**Crystals with the rock-salt structure: minimum direct gaps**

For 9 crystals with the rock-salt structure I give here the minimum direct gaps. The values come from my own calculations with LDA (VWN), run in FLEUR. The structures used here had been relaxed beforehand with PBEsol, not with the method of the calculations themselves. Unlike the other columns, the mean atomic mass comes from the formula and not from any calculation.

```
crystal  minimum direct gap (eV)  mean atomic mass (u)
LiH                        2.592                   4.0
AlN                        5.639                  20.5
NaCl                       4.789                  29.2
GaN                        2.841                  41.9
SrS                        2.704                  59.8
LiI                        4.274                  66.9
PbS                        0.179                 119.6
PbSe                       0.158                 143.1
PbTe                       0.621                 167.4
```

- A higher mean atomic mass mostly goes with a smaller minimum direct gap in this table.
- Compare LiI and LiH. Although the mean atomic mass of LiI (66.9 u) is higher than that of LiH (4.0 u), the minimum direct gap of LiI (4.274 eV) is larger than that of LiH (2.592 eV).
- Among the crystals that contain lead, 3 in all, the minimum direct gap averages 0.319 eV. The remaining crystals average 3.807 eV.
- In the series PbS 0.179 eV, PbSe 0.158 eV, PbTe 0.621 eV a single element descends its group, and the minimum direct gap rises at some steps and falls at others.